Computed values of work function, net spin moment per atom and surface energy for films that contain tellurium

Using PBE in VASP 6.6.1, the work function, net spin moment per atom and surface energy were calculated for 11 films that contain tellurium, and these values make up the table below.

```
crystal         crystal structure    film  work function (eV)  net moment per atom (μB)  surface energy (J/m²)
CsVAs2Te7(100)                 C2  15.9 Å               4.564                       0.1                   0.16
CrGeTe2(001)                 Pnnm   4.1 Å               4.271                       1.0                   0.20
MnCdTe2(10-10)              P-3m1   7.3 Å               4.793                       1.2                   0.23
MnTe2(001)                   Pa-3   6.4 Å               4.685                       1.2                   0.24
CrAgTe2(11-20)                R3m   4.1 Å               4.821                       0.8                   0.27
MnFeTe2(11-20)              P-3m1   4.1 Å               4.949                       2.0                   0.32
CrTe(10-10)             NiAs type   7.2 Å               4.467                       2.0                   0.38
MnNiTe2(10-10)              P-3m1  14.1 Å               4.708                       0.8                   0.39
CoTe2(001)                   Pnnm   9.8 Å               4.679                       0.0                   0.52
CrTeC(100)                 Pmn2_1   5.1 Å               4.491                       0.7                   0.56
Fe2TeO6(001)             P4_2/mnm   4.5 Å               5.718                       0.9                   1.06
```

In this table, the net spin moment per atom and the surface energy do not seem to be related in any clear way.